Calculated maximum shift of a host atom and defect formation energy for point defects in crystals that contain titanium

The table lists 10 point defects in crystals that contain titanium together with their maximum shift of a host atom and defect formation energy, as calculated with PBEsol in VASP 6.6.1.

```
crystal,crystal structure,defect,max. shift of a host atom (Å),defect formation energy (eV)
TiNb2MoN4,P2/m,"H interstitial, cell of 33 atoms",0.090,1.3
Zr2HfTiO8,Pm,"Zr vacancy (site 2 of 2), cell of 23 atoms",0.358,16.7
HfTi3CN,Amm2,"Hf vacancy, cell of 23 atoms",0.102,4.8
HfTiO4,P2_1,"O vacancy (site 1 of 4), cell of 23 atoms",0.140,5.7
TiAl2,Pmmn,"Al-on-Ti antisite, cell of 24 atoms",0.058,-0.5
Ti3WO8,Cmmm,"O vacancy (site 3 of 3), cell of 23 atoms",0.400,5.7
ZrTi2N3,P-3m1,"N vacancy (next to 3 Ti and 3 Zr), cell of 23 atoms",0.078,3.2
TiWN,P3m1,"Ti vacancy, cell of 26 atoms",0.049,3.5
TiAl,P4/mmm,"Al vacancy, cell of 31 atoms",0.006,2.8
Hf3Ti4TaSi8,Pm,"Ta interstitial, cell of 33 atoms",2.889,5.1
```

As a rough rule here, the larger the maximum shift of a host atom, the higher the defect formation energy. A case that breaks the pattern is the H interstitial in TiNb2MoN4 next to the Ti vacancy in TiWN. Its maximum shift of a host atom is larger, 0.090 Å compared with 0.049 Å, and still its defect formation energy is lower, 1.3 eV compared with 3.5 eV.

A further exception is the Al-on-Ti antisite in TiAl2 compared with the Al vacancy in TiAl. Although the maximum shift of a host atom of the Al-on-Ti antisite in TiAl2 is larger (0.058 Å versus 0.006 Å), its defect formation energy is lower (-0.5 eV versus 2.8 eV). Of the crystals in the table, the Zr vacancy in Zr2HfTiO8 has the highest defect formation energy, at 16.7 eV, and the Al-on-Ti antisite in TiAl2 the lowest, at -0.5 eV. Splitting the table, we find a mean defect formation energy of 9.4 eV for the 3 crystals that contain oxygen and 2.9 eV for the others.

Defects are taken as neutral throughout, and atoms are exchanged with the pure elements when computing their energies.